**Formation energy and volume per atom calculated for crystals of three elements**

In this example, 14 crystals of three elements are compared. Their formation energy and volume per atom were calculated with PET-OMat-S, using UPET 0.3.1. The mean atomic mass is not calculated in the same way as the other columns. It is obtained from the formula alone.

```
crystal    structure  mean atomic mass (u)  formation energy (eV/atom)  volume per atom (Å³)
Si3Ge4Pb        P3m1                  72.7                       0.150                  24.4
GaIr2Ge       P2_1/c                 131.7                      -0.294                  15.5
HfVSi2        Pmn2_1                  71.4                      -0.590                  15.1
VBC            P-6m2                  24.6                      -0.170                   7.7
NaNbN2          R-3m                  36.0                      -0.770                  12.3
Ca2AsBr        P-6m2                  58.7                      -1.430                  33.6
Au3Pd3Sn2         Pm                 143.4                      -0.293                  18.0
YMg2B6          Cmmm                  22.5                      -0.263                  10.5
CuIrGe2         Pnnm                 100.3                      -0.155                  16.3
VCoSi          P-62m                  46.0                      -0.543                  12.1
NiCu3Pt2       P-3m1                 106.6                      -0.073                  13.1
Sc2AlN3       I4/mmm                  26.5                      -1.625                  10.7
Al3NiRu2       P-3m1                  57.0                      -0.704                  13.0
ScInCu      P6_3/mmc                  74.4                      -0.335                  19.0
```

It can be seen that mean atomic mass and volume per atom mostly rise together: the crystals with a higher mean atomic mass usually have a larger volume per atom. An exception to this tendency is formed by GaIr2Ge and Ca2AsBr. The mean atomic mass of GaIr2Ge is higher (131.7 u against 58.7 u), yet its volume per atom (15.5 Å³) is smaller than that of Ca2AsBr (33.6 Å³).